We ran PET-OMAD-S calculations in UPET for 8 crystals that contain molybdenum. The table gives the resulting Poisson's ratio, elastic constant C44, volume per atom and elastic constant C11 for each of them.

| crystal | Poisson's ratio | C44 (GPa) | volume per atom (Å³) | C11 (GPa) |
|---|---|---|---|---|
| Ti3Mo3C2O4 (P-3m1) | 0.33 | 114.38 | 10.030 | 361.5 |
| TaMo2CN2 (P-6m2) | 0.26 | 195.42 | 10.223 | 564.4 |
| Mo2Si5C7 (R3m) | 0.30 | 66.88 | 10.957 | 375.0 |
| Ba2TiMoO6 (P4/mmm) | 0.27 | 95.39 | 12.756 | 324.6 |
| HfMoC (P3m1) | 0.33 | 52.27 | 13.770 | 375.0 |
| TaVMoP3 (P-6) | 0.24 | 190.76 | 14.135 | 282.1 |
| MoGe2 (I4/mmm) | 0.20 | 126.27 | 14.803 | 305.0 |
| CaMoS4 (I4_1/a) | 0.34 | 16.39 | 22.862 | 67.5 |

Looking at the volume per atom column, the values range from 10.030 Å³ for Ti3Mo3C2O4 up to 22.862 Å³ for CaMoS4. On the whole, a larger volume per atom tends to come with a lower elastic constant C11. Mo2Si5C7 and Ti3Mo3C2O4 go against this tendency. With a volume per atom of 10.957 Å³, Mo2Si5C7 is above Ti3Mo3C2O4 (10.030 Å³), while the elastic constant C11 of Mo2Si5C7, 375.0 GPa, is higher than that of Ti3Mo3C2O4, 361.5 GPa. Splitting the table helps here: the 4 crystals that contain carbon have an average volume per atom of 11.245 Å³, the other crystals one of 16.139 Å³.